Crystals of space group R3 that contain oxygen compared by formation energy, degree of spin polarisation near the Fermi level and maximum atomic spin moment

The table below lists the formation energy, degree of spin polarisation near the Fermi level and maximum atomic spin moment of 10 crystals of space group R3 that contain oxygen, calculated with PBEsol in GPAW.

\begin{tabular}{lrrr}
\hline
crystal & formation energy (eV/atom) & degree of spin polarisation (\%) & max. spin moment of an atom (μB) \\
\hline
Fe2BiSbO6 & -1.21 & 100 & 3.53 \\
MnFeBi2O6 & -1.34 & 97 & 3.44 \\
Cu2SiGeO6 & -1.46 & 100 & 0.64 \\
ScRuBi2O6 & -1.68 & 91 & 0.74 \\
TiFe3O6 & -1.73 & 92 & 3.64 \\
MnAlBi2O6 & -1.74 & 100 & 3.52 \\
BaNbFe2O6 & -2.03 & 22 & 3.47 \\
Ti2FeNiO6 & -2.17 & 100 & 3.60 \\
LaScRuBiO6 & -2.27 & 96 & 0.74 \\
TiAl2BiO6 & -2.45 & 100 & 0.72 \\
\hline
\end{tabular}

The maximum atomic spin moment ranges from 0.64 μB for Cu2SiGeO6 up to 3.64 μB for TiFe3O6. Setting the maximum atomic spin moment beside the formation energy, we see no recognizable trend in the values of this table. Among the crystals, 5 contain iron. Their maximum atomic spin moment averages 3.54 μB, and that of the others averages 1.27 μB.